**Computed band gaps of crystals of space group C222 that contain germanium**

The table below lists band gaps for 9 crystals of space group C222 that contain germanium. These are calculated values, obtained with r2SCAN using GPAW 26.7.0. All structures used here come from an earlier relaxation with PBE. The average atomic mass is just a consequence of the composition, so it is not an output of the calculations.

| crystal | band gap (eV) | mean atomic mass (u) |
|---|---|---|
| V2WGe6 | 0.000 | 80 |
| ZrGe3O8 | 2.799 | 36 |
| NbMo2Ge6 | 0.000 | 80 |
| Nb2WGe6 | 0.000 | 89 |
| Zr2GeO6 | 5.016 | 39 |
| Ti2GeO6 | 4.135 | 29 |
| HfTiNb2Ge8 | 0.000 | 83 |
| Cr2MoGe6 | 0.212 | 71 |
| Hf2GeO6 | 4.885 | 58 |

In Ti2GeO6 4.135 eV, Zr2GeO6 5.016 eV, Hf2GeO6 4.885 eV, where only one element moves down its group, the band gap goes up at some steps and down at others. The mean atomic mass and the band gap broadly run in opposite directions here. A higher mean atomic mass usually means a smaller band gap, though not in every case. The trend does not hold everywhere. Zr2GeO6 has a higher mean atomic mass than Ti2GeO6 (39 u vs. 29 u), and still its band gap (5.016 eV) is larger than that of Ti2GeO6 (4.135 eV). Among the crystals, 4 contain oxygen. Their average band gap is 4.209 eV, against 0.042 eV for the rest of the table.